For 7 crystals that contain titanium, we calculated the mean nearest-neighbour distance, Young's modulus, transverse speed of sound and density with PBE0, running the unnamed code. Here is what came out.

```
crystal         structure  mean nearest-neighbour distance (Å)  Young's modulus (GPa)  transverse speed of sound (km/s)  density (g/cm³)
TiO2               rutile                               1.9384                 324.55                              5.44             4.30
Hf3TiO8              Immm                               2.0105                 286.69                              3.68             8.20
Zr3TiNi4Ge4         P-43m                               2.4845                 231.68                              3.57             7.26
HfTiO4             I4_1md                               1.9611                 282.38                              3.94             7.03
TiNiGe       half-Heusler                               2.4254                 242.12                              3.77             6.77
ZrTi3Ni4Ge4         P-43m                               2.4366                 237.33                              3.69             6.94
ZrTiNi2Ge2          P-4m2                               2.4682                 233.89                              3.62             7.10
```

On the whole, the transverse speed of sound goes down as the mean nearest-neighbour distance goes up, although some crystals may not fit the trend. TiNiGe and Hf3TiO8 go against this. The mean nearest-neighbour distance of TiNiGe is larger (2.4254 Å versus 2.0105 Å), but its transverse speed of sound, 3.77 km/s, is higher than the 3.68 km/s of Hf3TiO8. The mean transverse speed of sound is 3.66 km/s among the 4 crystals that contain germanium and 4.35 km/s among those that don't.